**Computed minimum direct gaps for a set of crystals of space group Pmmn**

Quantum ESPRESSO 7.5 calculations at the LDA level supplied the minimum direct gaps of the 6 crystals of space group Pmmn collected here. The structures themselves come from an earlier relaxation with r2SCAN. The mean atomic mass column is read off the formula, not computed in the runs.

\begin{tabular}{lrr}
\hline
crystal & mean atomic mass (u) & minimum direct gap (eV) \\
\hline
MgZnO2 & 30.42 & 2.9 \\
V2O5 & 25.98 & 2.1 \\
MgCdO2 & 42.18 & 1.6 \\
Cs3AgGe4 & 99.64 & 1.2 \\
Cs3CuGe4 & 94.10 & 1.0 \\
Cs3AuGe4 & 110.78 & 1.0 \\
\hline
\end{tabular}

No simple trend in minimum direct gap appears down the group: Cs3CuGe4 1.0 eV, Cs3AgGe4 1.2 eV, Cs3AuGe4 1.0 eV. Sorting the table by mean atomic mass reveals a broad trend: crystals with a higher mean atomic mass mostly have a smaller minimum direct gap. MgZnO2 and V2O5 do not fit the pattern. The mean atomic mass of MgZnO2, 30.42 u, is higher than that of V2O5, 25.98 u, but its minimum direct gap is larger: 2.9 eV versus 2.1 eV. A mean minimum direct gap of 2.2 eV for the 3 crystals that contain oxygen stands against 1.1 eV for all the others.